## Crystals of space group Im-3m that contain iridium, with calculated mean nearest-neighbour distances

This table gives the mean nearest-neighbour distances of 8 crystals of space group Im-3m that contain iridium. The values come from r2SCAN calculations run in VASP 6.6.1. The mean atomic mass is not a result of the calculations. It follows from the formula.

```json
[
  {"crystal": "Ga4Co3Ir", "mean nearest-neighbour distance (Å)": 2.5224, "mean atomic mass (u)": 81.0},
  {"crystal": "Al4RhIr3", "mean nearest-neighbour distance (Å)": 2.5899, "mean atomic mass (u)": 98.4},
  {"crystal": "Ir3Ge7", "mean nearest-neighbour distance (Å)": 2.5385, "mean atomic mass (u)": 108.5},
  {"crystal": "MnGa4Ir3", "mean nearest-neighbour distance (Å)": 2.6258, "mean atomic mass (u)": 113.8},
  {"crystal": "Ga4FeIr3", "mean nearest-neighbour distance (Å)": 2.5911, "mean atomic mass (u)": 113.9},
  {"crystal": "Ga4NiIr3", "mean nearest-neighbour distance (Å)": 2.6017, "mean atomic mass (u)": 114.3},
  {"crystal": "Ga4CoIr3", "mean nearest-neighbour distance (Å)": 2.5992, "mean atomic mass (u)": 114.3},
  {"crystal": "Zr4Ir7Ge6", "mean nearest-neighbour distance (Å)": 2.6325, "mean atomic mass (u)": 126.2}
]
```

The largest mean nearest-neighbour distance in the table belongs to Zr4Ir7Ge6, at 2.6325 Å. The smallest belongs to Ga4Co3Ir, at 2.5224 Å. The mean atomic mass and the mean nearest-neighbour distance tend to rise together. Where the mean atomic mass is higher, the mean nearest-neighbour distance is mostly larger too. Ga4CoIr3 and MnGa4Ir3 go against this tendency. Ga4CoIr3 has the higher mean atomic mass of the two (114.3 u against 113.8 u). Yet its mean nearest-neighbour distance is smaller (2.5992 Å against 2.6258 Å).